# Results for point defects in crystals that contain tantalum: density of states near the Fermi level and substitution energy

For 11 point defects in crystals that contain tantalum, the density of states near the Fermi level and substitution energy were calculated with r2SCAN using VASP 6.6.1, and the table gives the results.

```
crystal     crystal structure                            defect  DOS within 0.4 eV of the Fermi level (states/eV per atom)  substitution energy (eV)
TaAl3                  I4/mmm         W-doped, cell of 36 atoms                                                       0.18                     0.819
TaW7N8                     Pm        Bi-doped, cell of 32 atoms                                                       0.31                    -0.428
Ta2GaC               P6_3/mmc        Zr-doped, cell of 32 atoms                                                       0.34                    -0.680
TaMoN2                    P-6        In-doped, cell of 36 atoms                                                       0.42                     1.888
TaSe2                       –  V-doped, sheet, cell of 36 atoms                                                       0.44                    -0.321
TaNb5C6                   R32         O-doped, cell of 24 atoms                                                       0.45                    -2.254
TiTaSi2                 P-6m2        Ga-doped, cell of 36 atoms                                                       0.46                     0.167
TaBe2             cubic Laves        Cu-doped, cell of 24 atoms                                                       0.50                     0.588
Ta2Si                  I4/mcm        Au-doped, cell of 24 atoms                                                       0.55                     2.058
Ta2Ni                  I4/mcm        Pt-doped, cell of 24 atoms                                                       0.83                    -0.758
Ti2TaNbRu4               R-3m         W-doped, cell of 32 atoms                                                       1.07                     1.318
```

Across the table, the density of states near the Fermi level says little about the substitution energy.

The defects are neutral. Their energies refer to atoms exchanged with the pure elements.